Here you find 12 films with (001) faces with their electron affinity and band gap, each calculated with PBE in VASP.

```
crystal         crystal structure                    film  electron affinity (eV)  band gap (eV)
CdSnO3(001)                  C2/m                  21.6 Å                     6.3           0.84
GeO2(001)                       –   9 Å, O at the surface                     6.5           0.47
CrO2(001)                P4_2/mnm                   5.8 Å                     5.7           0.69
NaMnF4(001)                P2_1/c                   5.6 Å                     4.7           2.22
HfGeO4(001)                I4_1/a                   5.3 Å                     4.1           3.22
Si(001)                      Cmcm         6.4 Å, H-capped                     3.8           0.74
Ti2Ge3O10(001)                  –  7 Å, Ti at the surface                     3.9           1.55
ZrHfO4(001)                P2_1/c                   5.4 Å                     3.2           3.49
ZnP2O6(001)                  C2/c                   9.5 Å                     4.8           2.42
LiInO2(001)              I4_1/amd                   4.8 Å                     4.6           0.63
HfO2(001)                  P2_1/c                  13.2 Å                     3.3           3.79
AlN(001)                rock salt                  12.2 Å                     1.5           3.33
```

In general, a larger band gap goes with a smaller electron affinity in this table. ZnP2O6(001) does not fit this tendency: its band gap is larger than that of Si(001) (2.42 eV against 0.74 eV), yet its electron affinity is larger, 4.8 eV against 3.8 eV. CdSnO3(001) likewise departs from the pattern when you set it beside LiInO2(001). Its band gap is larger (0.84 eV versus 0.63 eV), but its electron affinity is larger, with 6.3 eV against 4.6 eV. If you average the electron affinity over the 9 crystals that contain oxygen, you get 4.7 eV. For the remaining crystals you get 3.3 eV. The electron affinity ranges from 1.5 eV for AlN(001) up to 6.5 eV for GeO2(001).